Computed minimum direct gap, shear modulus and Debye temperature across a set of crystals of three elements

The table below lists the minimum direct gap, shear modulus and Debye temperature of 6 crystals of three elements, all calculated with PBEsol in VASP.

\begin{tabular}{lrrr}
\hline
crystal & minimum direct gap (eV) & shear modulus (GPa) & elastic Debye temperature (K) \\
\hline
Sr3PCl3 (Pm-3m) & 1.47 & 24 & 290.31 \\
Zn3TeS2 (I-4m2) & 1.12 & 29 & 290.31 \\
LiLuO2 (I4\_1/amd) & 3.93 & 64 & 422.65 \\
Hf3GeO8 (Immm) & 2.24 & 105 & 508.96 \\
Li7VO6 (R3) & 1.84 & 52 & 708.48 \\
Sc3InN4 (Pmmm) & 0.63 & 137 & 727.98 \\
\hline
\end{tabular}

Here the Debye temperature and the minimum direct gap appear to be largely unrelated. Among these crystals, LiLuO2 has the largest minimum direct gap, 3.93 eV, and Sc3InN4 the smallest minimum direct gap, 0.63 eV. A mean minimum direct gap of 2.67 eV is found for the 3 entries that contain oxygen, while the remaining entries give 1.07 eV.